**Worked example on crystals that contain oxygen: volume per atom and elastic constant C11**

In the table, 15 crystals that contain oxygen appear with their volume per atom and elastic constant C11. Each value was calculated with MACE-MPA-0 in MACE 0.3.16.

```
crystal	structure	volume per atom (Å³)	C11 (GPa)
WSiO4	F-43m	23.593	69.94
BaSnTeO2	P4/mmm	23.692	123.63
MgSeO	R3m	16.442	137.59
Ba3Sc2O6	I4/mmm	17.305	137.99
MgZn2HgO4	P3m1	13.660	140.86
BaGeSO2	P4/mmm	16.907	150.83
LaBiO3	P-3m1	16.151	173.15
MnFeC2O6	R-3	10.621	179.01
CaZrMoO6	P312	14.105	205.19
Ba2TiPbO6	Fm-3m	14.629	226.84
NaTaO3	R3c	12.253	245.58
K2NbBiO6	Fm-3m	14.399	274.60
MgZnAl4O8	F-43m	9.734	275.56
V2O3	R-3c	10.652	282.33
Eu2ZrTiO6	P4/mmm	13.557	320.45
```

On the whole, the volume per atom was smaller where the elastic constant C11 was higher. This did not hold for K2NbBiO6 and MnFeC2O6. Although the elastic constant C11 was higher for K2NbBiO6 (274.60 GPa) than for MnFeC2O6 (179.01 GPa), the volume per atom of K2NbBiO6 (14.399 Å³) was larger than that of MnFeC2O6 (10.621 Å³).

Likewise, Ba2TiPbO6 did not follow the pattern. Its elastic constant C11 was 226.84 GPa, higher than the 140.86 GPa of MgZn2HgO4, while its volume per atom was 14.629 Å³ and thus larger than the 13.660 Å³ found for MgZn2HgO4. Reading down the column, we found the largest volume per atom for BaSnTeO2 (23.692 Å³) and the smallest volume per atom for MgZnAl4O8 (9.734 Å³). We split the table into the 4 crystals that contain barium and the others. The mean volume per atom was 18.133 Å³ for the first group and 14.106 Å³ for the second.